## Films with (100) faces: electron affinity, mean nearest-neighbour distance, ionisation energy and minimum direct gap

The table below lists the electron affinity, mean nearest-neighbour distance, ionisation energy and minimum direct gap of 7 films with (100) faces, all calculated with PBE in VASP.

<table>
<tr><th>crystal</th><th>crystal structure</th><th>film</th><th>electron affinity (eV)</th><th>mean nearest-neighbour distance (Å)</th><th>ionisation energy (eV)</th><th>minimum direct gap (eV)</th></tr>
<tr><td>TiO2(100)</td><td>Pbcn</td><td>4.6 Å</td><td>4.845</td><td>1.80</td><td>7.9</td><td>3.083</td></tr>
<tr><td>MgSiN2(100)</td><td>Pna2_1</td><td>13.3 Å</td><td>2.587</td><td>1.80</td><td>4.8</td><td>2.286</td></tr>
<tr><td>TiSnPb2O6(100)</td><td>I4/m</td><td>8.5 Å</td><td>4.104</td><td>2.06</td><td>5.8</td><td>1.934</td></tr>
<tr><td>AlGa2P2N(100)</td><td>Imm2</td><td>3.6 Å</td><td>4.146</td><td>2.09</td><td>5.2</td><td>1.091</td></tr>
<tr><td>Zn4CdTe4S(100)</td><td>Imm2</td><td>8.7 Å</td><td>3.696</td><td>2.53</td><td>5.4</td><td>1.722</td></tr>
<tr><td>Ga5Sb2As3(100)</td><td>C2</td><td>9.4 Å</td><td>3.666</td><td>2.56</td><td>4.5</td><td>0.861</td></tr>
<tr><td>Hg5Te3Se2(100)</td><td>Imm2</td><td>4.6 Å</td><td>4.010</td><td>2.69</td><td>5.2</td><td>1.200</td></tr>
</table>

On the whole, ionisation energy and electron affinity go together here: where the ionisation energy is higher, the electron affinity is usually larger too. Counterexample: Zn4CdTe4S(100), ionisation energy 5.4 eV, electron affinity 3.696 eV, against AlGa2P2N(100), ionisation energy 5.2 eV, electron affinity 4.146 eV. The ionisation energy is higher for Zn4CdTe4S(100), the electron affinity smaller. At the top end of the ionisation energy range sits TiO2(100) with 7.9 eV, and at the bottom end sits Ga5Sb2As3(100) with 4.5 eV.